Listed here are 10 crystals of three elements with their bulk modulus, minimum optical phonon frequency and elastic constant C44. The values come from calculations with PET-OMat-S+D3(BJ), run in UPET.

\begin{tabular}{lrrr}
\hline
crystal & bulk modulus (GPa) & min. optical phonon at Γ (cm⁻¹) & C44 (GPa) \\
\hline
Ca3BiCl3 (Pm-3m) & 32 & 35.83 & 12 \\
Hf2Se3S (P3m1) & 40 & 25.74 & 16 \\
Bi3Te2Se (P-3m1) & 42 & 19.51 & 28 \\
Zr4Se3S5 (P3m1) & 40 & 21.48 & 15 \\
Si3Ge6Sn5 (R3m) & 51 & 28.12 & 29 \\
TiPdGe (half-Heusler) & 153 & 214.61 & 75 \\
Al6MoO12 (R-3) & 224 & 208.77 & 135 \\
PbBi6Se10 (R-3m) & 40 & 14.62 & 24 \\
Zn2SeS (P-4m2) & 69 & 75.46 & 42 \\
HfTiS4 (P3m1) & 41 & 22.74 & 9 \\
\hline
\end{tabular}

Al6MoO12 shows the highest elastic constant C44 in the table (135 GPa), while HfTiS4 shows the lowest (9 GPa). In most cases, a crystal whose bulk modulus is higher also has a higher elastic constant C44. Compared with Hf2Se3S, HfTiS4 has a higher bulk modulus, 41 GPa against 40 GPa. Even so, its elastic constant C44 of 9 GPa is lower than that of Hf2Se3S, 16 GPa.